For 7 films with (111) faces that contain chlorine, the table gives the electron affinity, mean nearest-neighbour distance, ionisation energy and surface energy. The calculations used r2SCAN as implemented in VASP.

```
crystal        crystal structure    film  electron affinity (eV)  mean nearest-neighbour distance (Å)  ionisation energy (eV)  surface energy (J/m²)
CaCl2(111)              fluorite  15.3 Å                     2.1                                2.902                     7.7                    0.2
BaCl2(111)              fluorite  12.8 Å                     1.3                                3.162                     7.4                    0.2
Rb2SnCl6(111)              Fm-3m   5.8 Å                     3.8                                2.664                     7.2                    0.1
Cs2SnCl6(111)              Fm-3m  11.9 Å                     3.7                                2.720                     7.1                    0.1
Rb2PdCl6(111)              Fm-3m  17.1 Å                     5.5                                2.585                     7.0                    0.1
Rb2TeCl6(111)              Fm-3m  12.2 Å                     3.4                                2.762                     6.3                    0.1
Cs2TeCl6(111)              Fm-3m  18.1 Å                     3.2                                2.806                     6.2                    0.1
```

The surface energy tends to be higher in crystals whose ionisation energy is higher. Of all entries, CaCl2(111) has the highest ionisation energy (7.7 eV). Cs2TeCl6(111) has the lowest (6.2 eV).